The following table gives the band gap and lattice parameter a of 8 crystals of space group R3m that contain sulfur. Every value in it was calculated with revPBE+D3(BJ) in CP2K.

\begin{tabular}{lrr}
\hline
crystal & band gap (eV) & a (Å) \\
\hline
Hg3Pb5Se4S4 & 0.00 & 4.29 \\
CdHgSeS & 0.00 & 4.25 \\
Bi2Te2S & 0.52 & 4.25 \\
Cd5Hg3Se4S4 & 0.00 & 4.24 \\
Cd3Hg2SeS4 & 0.18 & 4.19 \\
Sb2Te2S & 0.22 & 4.14 \\
Zn2Cd3SeS4 & 0.72 & 4.00 \\
LiGaS2 & 0.94 & 3.75 \\
\hline
\end{tabular}

If I average the band gap over the 4 crystals that contain mercury, I get 0.04 eV. For the rest the mean is 0.60 eV. As a rough rule, the larger the band gap, the smaller the lattice parameter a, with some exceptions. Not every pair fits. For Bi2Te2S and Cd3Hg2SeS4 the band gap is 0.52 eV and 0.18 eV, the lattice parameter a 4.25 Å and 4.19 Å, so Bi2Te2S has the larger lattice parameter a in spite of its larger band gap.